### Properties of films with (010) faces that contain sulfur: ionisation energy, minimum direct gap and electron affinity

Calculations with HISS, performed in the unnamed plane-wave code, provide the ionisation energy, minimum direct gap and electron affinity of the 6 films with (010) faces that contain sulfur shown below. The calculations start from structures previously relaxed with HSE06.

```
crystal,crystal structure,film,ionisation energy (eV),minimum direct gap (eV),electron affinity (eV)
Pb7Se2S5(010),C2/m,8.5 Å,4.921,1.214,3.707
SrS3(010),Aea2,4.0 Å,5.596,3.079,2.518
Ag2GeTeS2(010),Imm2,11.9 Å,5.836,1.490,4.346
Ga2In2Te5S(010),Cm,4.2 Å,6.361,2.322,4.079
Sc2TeS2(010),Immm,5.1 Å,6.473,3.182,3.385
Mg2CdSeS2(010),Cmc2_1,3.6 Å,7.127,4.395,2.732
```

A larger minimum direct gap tends to go with a higher ionisation energy, although the relation is not strict. The tendency does not hold for SrS3(010) and Ag2GeTeS2(010): SrS3(010) has the larger minimum direct gap of the two, 3.079 eV against 1.490 eV, but its ionisation energy, 5.596 eV, is lower than that of Ag2GeTeS2(010), 5.836 eV. Values of the ionisation energy extend from 7.127 eV in the case of Mg2CdSeS2(010) to 4.921 eV in the case of Pb7Se2S5(010).